# Density of states near the Fermi level and volume per atom of crystals that contain molybdenum

For 11 crystals that contain molybdenum, I ran HSE12s calculations in the unnamed code and collected the density of states near the Fermi level and volume per atom in the table below.

| crystal | DOS within 0.2 eV of the Fermi level (states/eV per atom) | volume per atom (Å³) |
|---|---|---|
| VMo3N4 (P-3m1) | 0.295 | 9.37 |
| WMo3N4 (P-3m1) | 0.266 | 9.72 |
| TaMo3N4 (P-3m1) | 0.271 | 9.89 |
| Mo2C (P-31m) | 0.505 | 12.10 |
| MoSi2 (I4/mmm) | 0.050 | 13.15 |
| TiMoSi4 (F222) | 0.204 | 13.47 |
| NbMo2Si6 (C222) | 0.226 | 13.48 |
| CoMo (CsCl type) | 0.588 | 13.58 |
| RuMoGe (P-6m2) | 0.261 | 14.14 |
| MoP2 (Cmc2_1) | 0.118 | 14.32 |
| InMo3 (P4/mmm) | 0.454 | 16.82 |

The density of states near the Fermi level does not follow the volume per atom in any clear way across these crystals. A close match in volume per atom does not mean a close density of states near the Fermi level. NbMo2Si6 and CoMo have 13.48 Å³ and 13.58 Å³, but 0.226 states/eV per atom and 0.588 states/eV per atom. The mean density of states near the Fermi level is 0.160 states/eV per atom among the 3 crystals that contain silicon and 0.345 states/eV per atom among the others. Of all entries, CoMo has the highest density of states near the Fermi level (0.588 states/eV per atom), while the density of states near the Fermi level of MoSi2 is lowest (0.050 states/eV per atom).